# Computed minimum optical phonon frequency, bulk modulus and Young's modulus for a set of crystals of three elements

Calculated values (MACE-MPA-0, MACE 0.3.16) of the minimum optical phonon frequency, bulk modulus and Young's modulus are tabulated for 9 crystals of three elements. The column of mean atomic mass was obtained from the formula alone.

```
crystal,structure,min. optical phonon at Γ (cm⁻¹),bulk modulus (GPa),mean atomic mass (u),Young's modulus (GPa)
ReSnS4,Imma,-167.8,35,72,52.75
Fe9AuSn2,Cmmm,63.2,148,78,158.73
TiAl2Ni,Heusler,151.1,150,40,155.41
TiNiSi,P4/nmm,156.0,161,45,191.32
Co2IrSi6,Immm,95.3,171,53,123.50
VGeO4,Cmmm,151.5,197,31,197.56
TiCo2Mo,Cmmm,64.0,202,65,167.89
Hf3NbO8,P2/m,-41.9,210,63,231.61
Ta4CN3,P-3m1,52.4,342,97,271.53
```

The minimum optical phonon frequency of TiNiSi, 156.0 cm⁻¹, is the highest minimum optical phonon frequency in the table. At the other end stands ReSnS4 with -167.8 cm⁻¹. Crystals with a higher minimum optical phonon frequency mostly have a lower mean atomic mass. An exception is Fe9AuSn2: its minimum optical phonon frequency is higher than that of Hf3NbO8 (63.2 cm⁻¹ against -41.9 cm⁻¹), yet its mean atomic mass is higher (78 u against 63 u). Split by whether they contain titanium, the crystals give mean minimum optical phonon frequencies of 123.7 cm⁻¹ (3 crystals) and 25.4 cm⁻¹ (the rest). Imaginary phonon frequencies are recorded in the table with a negative sign. Any such entry shows that the structure is not stable in this form.